Results for crystals of four elements: density and volume per atom

For 15 crystals of four elements, the table shows the density and volume per atom. These were obtained from PET-OMat-S calculations in UPET 0.3.1. The mean atomic mass in the table was not calculated. It is taken from the formula.

| crystal | structure | density (g/cm³) | volume per atom (Å³) | mean atomic mass (u) |
|---|---|---|---|---|
| ScGeSbTe4 | Cmme | 5.773 | 30.806 | 107.1 |
| ZnCd2Te2S | P3m1 | 5.197 | 30.755 | 96.2 |
| AlSbAsP | R3m | 3.850 | 27.459 | 63.7 |
| Mg4In8SbAs3 | Cm | 5.424 | 26.066 | 85.1 |
| Mg6Cd2Se3S5 | P3m1 | 3.160 | 25.219 | 48.0 |
| Ga2Ag2SeS3 | C2 | 4.794 | 22.963 | 66.3 |
| In2B3Sb4P | R3m | 5.733 | 22.596 | 78.0 |
| Zn3CdSeS3 | R3m | 4.476 | 22.431 | 60.5 |
| Ba2LaIrO6 | R-3 | 7.214 | 16.154 | 70.2 |
| Pd3Pt3SiGe2 | Pm | 12.884 | 15.435 | 119.8 |
| Al2Co2CuRh | P-4m2 | 6.075 | 15.411 | 56.4 |
| ZrHfTi2N2 | P2_1 | 7.681 | 14.177 | 65.6 |
| La2TiZnO6 | P4/mmm | 6.488 | 12.466 | 48.7 |
| Hf3VCN3 | Amm2 | 11.831 | 11.236 | 80.1 |
| TiNbMoN3 | Amm2 | 7.472 | 10.325 | 46.5 |

In most cases, a higher density goes with a smaller volume per atom. ScGeSbTe4 and Zn3CdSeS3 go against this tendency. The density of ScGeSbTe4 is higher, 5.773 g/cm³ against 4.476 g/cm³. Yet its volume per atom is larger, 30.806 Å³ against 22.431 Å³. Why is ScGeSbTe4 denser than Zn3CdSeS3 when its atoms take up more room? The answer lies in mass. The mean atomic mass of ScGeSbTe4 is 107.1 u, that of Zn3CdSeS3 only 60.5 u. The same holds for ZnCd2Te2S and Mg6Cd2Se3S5. The density of ZnCd2Te2S is 5.197 g/cm³, and that of Mg6Cd2Se3S5 is 3.160 g/cm³. So ZnCd2Te2S has the higher density. But the volume per atom of ZnCd2Te2S is larger, with 30.755 Å³ against 25.219 Å³. The higher density of ZnCd2Te2S comes from its heavier atoms. Their mean mass is 96.2 u, against 48.0 u for Mg6Cd2Se3S5. The larger volume per atom of ZnCd2Te2S does not offset this.